We calculated the density of states near the Fermi level and volume per atom of 13 crystals that contain indium with LDA, using CP2K, and collected the results in the table below.

| crystal | DOS within 0.2 eV of the Fermi level (states/eV per atom) | volume per atom (Å³) |
|---|---|---|
| Ga3InTe4 (P3m1) | 0.02 | 30.521 |
| InCuH2O2 (C2) | 0.04 | 10.835 |
| GaIn2Bi3 (I-4m2) | 0.10 | 34.543 |
| In2PN (R3m) | 0.13 | 19.793 |
| In2PN (P3m1) | 0.13 | 19.777 |
| In2Ge2Te5 (P-3m1) | 0.25 | 27.954 |
| GaIn3P4 (I-43m) | 0.37 | 19.081 |
| GaInPI (P4mm) | 0.40 | 25.656 |
| GaInTe2 (P4/mmm) | 0.43 | 26.639 |
| In4BSb4As (R-3m) | 0.50 | 23.603 |
| In2Ni3Cu3 (Pmm2) | 0.50 | 12.664 |
| ScIn2BiP2 (P-6m2) | 0.57 | 28.398 |
| InNi2 (P6_3/mmc) | 0.66 | 13.085 |

We found no systematic connection between the volume per atom and the density of states near the Fermi level here. For In2Ge2Te5 and ScIn2BiP2, the volume per atom was almost equal (27.954 Å³ against 28.398 Å³), whereas the density of states near the Fermi level differed clearly (0.25 states/eV per atom against 0.57 states/eV per atom). The highest density of states near the Fermi level in the table was found for InNi2, at 0.66 states/eV per atom, and the lowest for Ga3InTe4, at 0.02 states/eV per atom.

The densities reported here were probably slightly too high, since LDA usually yields volumes slightly smaller than measured.